For 16 crystals that contain nitrogen, we calculated the volume per atom, Poisson's ratio and transverse speed of sound with PBEsol as implemented in VASP.

| crystal | structure | volume per atom (Å³) | Poisson's ratio | transverse speed of sound (km/s) |
|---|---|---|---|---|
| Sc2AlInN4 | P4/mmm | 11.0 | 0.22 | 5.1 |
| ZrHfN2 | Pmmn | 11.6 | 0.25 | 3.9 |
| Sr6BiSbN2 | Fm-3m | 27.5 | 0.18 | 2.8 |
| Hf3TiN4 | P4/mmm | 10.9 | 0.25 | 3.8 |
| Nb6C5N | P-31m | 10.9 | 0.30 | 4.2 |
| ZrV3N4 | Pm-3m | 9.5 | 0.26 | 5.1 |
| Lu3InN | Pm-3m | 19.7 | 0.20 | 2.7 |
| CrMo3N4 | P-6m2 | 9.3 | 0.25 | 5.1 |
| ScAlN2 | R-3m | 9.8 | 0.22 | 6.1 |
| TiMoN2 | P4/mmm | 9.6 | 0.32 | 4.3 |
| CrN | I4/mmm | 8.4 | 0.28 | 4.7 |
| AlB2N3 | Imm2 | 7.2 | 0.21 | 7.9 |
| Ga6As5N | P31m | 20.3 | 0.26 | 2.9 |
| TiMoN2 | P-3m1 | 9.6 | 0.22 | 5.5 |
| MoN | wurtzite | 11.6 | 0.40 | 2.7 |
| AlGaPN | Pmm2 | 15.1 | 0.28 | 4.1 |

A larger volume per atom generally goes with a lower transverse speed of sound, although not in every case. ScAlN2 and CrN run against this tendency. ScAlN2 has the larger volume per atom of the two (9.8 Å³ against 8.4 Å³), yet its transverse speed of sound is higher (6.1 km/s against 4.7 km/s).